Films with (11-20) faces that contain nitrogen: band gap, ionisation energy and electron affinity

This table covers 19 films with (11-20) faces that contain nitrogen. Its columns give the band gap, ionisation energy and electron affinity, computed with HSE06@PBE using GPAW. All structures had already been relaxed with PBEsol. The values here were calculated on those structures.

| crystal | crystal structure | film | band gap (eV) | ionisation energy (eV) | electron affinity (eV) |
|---|---|---|---|---|---|
| GaBN2(11-20) | R3m | 7.2 Å | 3.13 | 6.00 | 2.875 |
| NaSnN(11-20) | P6_3mc | 6.6 Å | 1.37 | 3.89 | 2.526 |
| B10Sb2P3N5(11-20) | – | 7 Å, Sb at the surface | 1.23 | 4.80 | 3.571 |
| Y2AlInN4(11-20) | P3m1 | 3.6 Å | 2.41 | 4.47 | 2.061 |
| Ca2BrN(11-20) | R-3m | 7.3 Å | 2.13 | 3.74 | 1.607 |
| B2PN(11-20) | P3m1 | 7.2 Å | 1.83 | 5.23 | 3.399 |
| AlGaInN3(11-20) | P3m1 | 8.1 Å | 2.03 | 6.11 | 4.078 |
| GaAlN2(11-20) | P3m1 | 4.7 Å | 2.82 | 6.33 | 3.510 |
| YNbSN2(11-20) | P-6m2 | 3.6 Å | 2.54 | 6.72 | 4.175 |
| AlBN2(11-20) | R3m | 7.1 Å | 3.36 | 5.74 | 2.375 |
| Ca2NCl(11-20) | R-3m | 10.9 Å | 2.21 | 3.65 | 1.440 |
| GaAl3N4(11-20) | P3m1 | 7.8 Å | 3.69 | 6.55 | 2.866 |
| Ca2HN(11-20) | P-3m1 | 10.4 Å | 1.73 | 3.23 | 1.497 |
| BN(11-20) | wurtzite | 6.4 Å | 5.07 | 7.36 | 2.290 |
| AlB3N4(11-20) | P3m1 | 5.4 Å | 3.75 | 6.38 | 2.631 |
| Al3InN4(11-20) | P3m1 | 6.4 Å | 2.62 | 6.26 | 3.643 |
| AlN(11-20) | wurtzite | 9.4 Å | 4.30 | 6.77 | 2.473 |
| ZnSiN2(11-20) | P3m1 | 4.6 Å | 2.53 | 6.56 | 4.025 |
| Li4NCl(11-20) | R-3m | 5.4 Å | 2.31 | 3.79 | 1.479 |

Put the band gap next to the ionisation energy. Where the band gap is larger, the ionisation energy is mostly higher as well. Not every pair follows this. For AlBN2(11-20), the band gap is 3.36 eV, above the 2.53 eV of ZnSiN2(11-20). But the ionisation energy of AlBN2(11-20) is 5.74 eV, which is lower than the 6.56 eV of ZnSiN2(11-20).

In the table, BN(11-20) has the highest ionisation energy. That value is 7.36 eV. At the other end sits Ca2HN(11-20), with 3.23 eV. Now split the table. 3 crystals contain calcium. Their mean ionisation energy is 3.54 eV. The others average 5.81 eV.